The table holds calculated volume per atom, elastic constant C44 and shear modulus for 18 crystals of space group P3m1. The method was SevenNet-l3i5, and the program was SevenNet 0.13.0. The mean atomic mass was worked out from the formula. It is not a result of the calculations.

| crystal | volume per atom (Å³) | C44 (GPa) | mean atomic mass (u) | shear modulus (GPa) |
|---|---|---|---|---|
| LiGaS2 | 22.12 | 4.6 | 35 | 5.7 |
| ZnHgAsBr | 28.90 | 4.3 | 105 | 7.8 |
| LiSbTeSe | 26.19 | 9.8 | 84 | 11.6 |
| SrAl2GaAs | 24.07 | 15.7 | 57 | 14.6 |
| MgZnTe2 | 32.08 | 12.7 | 86 | 14.8 |
| MgCd2Hg3S6 | 26.15 | 13.0 | 87 | 14.9 |
| TaSi7Ge4C4 | 15.12 | 5.5 | 45 | 16.9 |
| Zn3CdSe2S2 | 23.31 | 17.0 | 66 | 20.1 |
| AlCo2Ag2P | 14.68 | 27.3 | 65 | 26.9 |
| Al3AsPN | 17.94 | 27.8 | 33 | 27.6 |
| Si5Ge6Sn | 23.20 | 24.5 | 58 | 29.8 |
| AlInAsP | 25.11 | 27.6 | 62 | 32.2 |
| YAlO3 | 12.61 | 39.6 | 33 | 40.5 |
| Al3CuIr | 15.44 | 37.6 | 67 | 46.3 |
| Al3NiRh | 14.79 | 48.4 | 49 | 51.9 |
| AlIn3N4 | 14.69 | 49.9 | 53 | 57.7 |
| TiAl2Mo3C2 | 13.62 | 66.2 | 52 | 64.1 |
| TaNbVN3 | 10.11 | 87.7 | 61 | 111.3 |

The shear modulus ranges from 5.7 GPa for LiGaS2 to 111.3 GPa for TaNbVN3. Crystals with a higher elastic constant C44 mostly have a higher shear modulus as well. SrAl2GaAs has a higher elastic constant C44 than TaSi7Ge4C4 (15.7 GPa against 5.5 GPa). Yet its shear modulus is lower: 14.6 GPa against 16.9 GPa. Split the table in two. The 3 crystals that contain nitrogen have a mean shear modulus of 65.5 GPa. The rest have 26.5 GPa.